Worked example: distance to the site's neighbours and change in volume per atom of point defects in crystals that contain tantalum

We start from 10 point defects in crystals that contain tantalum. For each of them the table gives the distance to the site's neighbours and change in volume per atom, calculated at the PET-OMat-S level with UPET.

```
crystal      crystal structure                      defect  mean distance to neighbours (Å)  change in volume (%)
Ba2LaTaO6                  R-3  Sn-doped, cell of 40 atoms                            2.103                   0.6
TaW                       P2/m  Nb-doped, cell of 32 atoms                            2.798                   0.0
Ta5NbN6                     Cm  Zr-doped, cell of 24 atoms                            2.235                   1.1
Ta2GaC                P6_3/mmc  Zn-doped, cell of 32 atoms                            2.988                   0.1
TaCo2              cubic Laves                    12.5% Mo                            2.792                  -0.7
NaLiTaNbO6                  R3  Zn-doped, cell of 40 atoms                            2.207                  -1.7
HfTa4Nb2C7                 R3m                     4.76% P                            2.466                   2.3
Ti3Ta3Al2C4              P-3m1  Nb-doped, cell of 48 atoms                            2.257                   0.1
Ta7Nb                    Im-3m  Sc-doped, cell of 32 atoms                            2.936                   0.6
TaAgO3                    R-3c  Ti-doped, cell of 40 atoms                            2.015                  -0.7
```

Of the crystals in the table, Zn-doped Ta2GaC has the largest distance to the site's neighbours, 2.988 Å, and Ti-doped TaAgO3 has the smallest, 2.015 Å. For these crystals, the change in volume per atom and the distance to the site's neighbours appear to vary independently of each other. Among the crystals that contain oxygen, 3 in number, the distance to the site's neighbours averages 2.108 Å. The other crystals average 2.639 Å.